Below are 8 crystals of space group I4_1/amd. Their minimum direct gaps come from calculations with G0W0@PBEsol, run in VASP 6.6.1. These results rest on structures relaxed with PBEsol, which is another method than the one used here. Unlike the other columns, the mean atomic mass was not computed. It is simply read off from the formula.

| crystal | mean atomic mass (u) | minimum direct gap (eV) |
|---|---|---|
| ScAgO2 | 46.21 | 2.962 |
| SnO2 | 50.24 | 3.546 |
| Mg2NF | 20.40 | 4.104 |
| TiO2 | 26.62 | 4.054 |
| HfO2 | 70.16 | 6.742 |
| GeO2 | 34.88 | 5.185 |
| ZrO2 | 41.07 | 5.981 |
| LiScO2 | 20.97 | 6.288 |

The minimum direct gap does not follow the mean atomic mass in any obvious way. Neither one rises or falls with the other across the table. The largest minimum direct gap in this set belongs to HfO2, and the smallest minimum direct gap belongs to ScAgO2. Their values are 6.742 eV and 2.962 eV.